Calculated maximum atomic spin moment and Fermi velocity of crystals that contain iron

Calculations with TPSS in VASP gave the maximum atomic spin moment and Fermi velocity shown here. The table contains 10 crystals that contain iron. The structures used here come from an earlier relaxation with PBE.

```
crystal            max. spin moment of an atom (μB)  mean Fermi velocity (×10⁵ m/s)
FeNi (P4/mmm)                                  2.67                            4.76
FeCo2Si (Heusler)                              2.84                            3.62
FeCo2Pd (P4mm)                                 2.83                            3.50
MnFeNiPt (Pmmm)                                3.38                            3.11
Fe2Ni (P-3m1)                                  2.56                            2.87
FePdRh2 (P4mm)                                 2.94                            2.82
FeNi (CsCl type)                               2.83                            2.65
FeCoPd (P3m1)                                  2.85                            2.63
FeCoNi2 (F-43m)                                2.73                            2.35
Fe2NiRu (P4/mmm)                               2.79                            1.94
```

The largest maximum atomic spin moment in the table belongs to MnFeNiPt, at 3.38 μB. The smallest belongs to Fe2Ni, at 2.56 μB. Knowing the Fermi velocity of a crystal here gives no clear hint about its maximum atomic spin moment.